What follows are the calculated density and volume per atom of 14 crystals that contain gold. The method was r2SCAN, and the program was the unnamed code. Unlike the other columns, the mean atomic mass is not a calculated value. It is read off the formula.

| crystal | structure | density (g/cm³) | volume per atom (Å³) | mean atomic mass (u) |
|---|---|---|---|---|
| Cs2InAuBr6 | Fm-3m | 5.2 | 33.78 | 105.70 |
| CsAuBr3 | I4/mmm | 5.4 | 34.99 | 113.92 |
| In2CuAuS4 | I-4 | 5.7 | 22.62 | 77.30 |
| Ca3Ag2AuSb2P | Pm | 6.5 | 22.93 | 89.72 |
| LiAuSb | P4_2/mmc | 8.1 | 22.26 | 108.56 |
| Ga4Au | Ccce | 8.6 | 18.41 | 95.17 |
| In4Au | Ccce | 8.8 | 24.87 | 131.25 |
| ScAuGe | P6_3mc | 9.3 | 18.65 | 104.85 |
| ScGaAu | P6_3mc | 9.4 | 18.31 | 103.88 |
| AuPd2 | fluorite | 11.9 | 19.06 | 136.60 |
| GaAu | P4/nmm | 12.6 | 17.57 | 133.35 |
| AuPd2 | Immm | 14.4 | 15.77 | 136.60 |
| AuHg3 | Pm-3n | 15.0 | 22.13 | 199.69 |
| HfAu3 | R-3m | 17.4 | 18.35 | 192.35 |

There is a clear tendency here. The density is usually lower when the volume per atom is larger. AuHg3 and ScGaAu break the pattern. The volume per atom of AuHg3, 22.13 Å³, is larger than the 18.31 Å³ of ScGaAu. Even so, its density is higher: 15.0 g/cm³ against 9.4 g/cm³. At first sight, AuHg3 should be the lighter material, since its atoms have more space. It is denser all the same. Its atoms are simply heavier, at 199.69 u on average compared with 103.88 u for ScGaAu. That difference in mass is the whole story. The volume per atom of LiAuSb is 22.26 Å³, and that of AuHg3 is 22.13 Å³. These are nearly the same. The density, 8.1 g/cm³ against 15.0 g/cm³, is clearly not. The volume per atom is largest for CsAuBr3 (34.99 Å³) and smallest for AuPd2 (Immm) (15.77 Å³).